For this exercise I calculated the effective electron mass, effective hole mass and minimum direct gap of 9 crystals that contain oxygen with PBEsol, running CP2K 2026.2, and collected the results in the table below. The crystal structures come from an earlier relaxation with rev-vdW-DF2. The mean atomic mass in the table is not a result of the calculations. It follows from the formula alone.

```
crystal    structure  electron mass (mₑ)  hole mass (mₑ)  minimum direct gap (eV)  mean atomic mass (u)
WMo3O12           Pm                0.85             1.7                     2.18                    41
WMoO6         Pmc2_1                0.78             1.7                     2.27                    47
CdGeSn2O4         Cm                0.82             1.6                     0.68                    61
MgSn3O4         P4mm                0.46             0.9                     1.72                    56
Ge5O6         P2_1/c                0.61             0.9                     2.08                    42
CdSn3O4         P4mm                0.89             0.9                     1.25                    67
ZnSn3O4         P4mm                0.51             0.8                     1.58                    61
Sn5O6         P2_1/c                0.61             0.8                     1.67                    63
WMoO4          P-6m2                0.62             0.5                     1.32                    57
```

Crystals with a higher mean atomic mass mostly have a smaller minimum direct gap. Compare Sn5O6 with WMoO4: with mean atomic mass values of 63 u and 57 u, the mean atomic mass of Sn5O6 is higher. Its minimum direct gap, however, is larger, at 1.67 eV against 1.32 eV. The largest minimum direct gap in the table belongs to WMoO6 (2.27 eV), the smallest to CdGeSn2O4 (0.68 eV).